## Elastic constants C33: values for crystals of space group R3m that contain sulfur

The following entries cover 9 crystals of space group R3m that contain sulfur. Their elastic constants C33 are calculated values, obtained with PBEsol in the unnamed plane-wave code. The column of mean atomic mass is fixed by the formula of each crystal and is not a computed result.

\begin{tabular}{lrr}
\hline
crystal & mean atomic mass (u) & C33 (GPa) \\
\hline
Cd3HgTe3S & 119.1 & 63.6 \\
In4CdSb4S & 109.1 & 79.2 \\
Hg5TeSeS3 & 130.6 & 85.4 \\
MgGaInS4 & 48.2 & 87.1 \\
Zn2Cd3Te3S2 & 91.5 & 91.2 \\
ZnCd3SeS3 & 72.2 & 101.6 \\
CuAg3Ge4P4S4 & 58.1 & 144.8 \\
Cu3AgGe4P4S4 & 52.6 & 158.9 \\
NaMoSO & 41.7 & 164.9 \\
\hline
\end{tabular}

Crystals with a higher elastic constant C33 tend to have a lower mean atomic mass, although the relation is not strict. One exception is ZnCd3SeS3: its elastic constant C33 of 101.6 GPa is higher than the 87.1 GPa of MgGaInS4, but its mean atomic mass, 72.2 u, is higher than that of MgGaInS4, 48.2 u. Crystals that contain cadmium, 4 in number, show a mean elastic constant C33 of 83.9 GPa, compared with 128.2 GPa for the rest.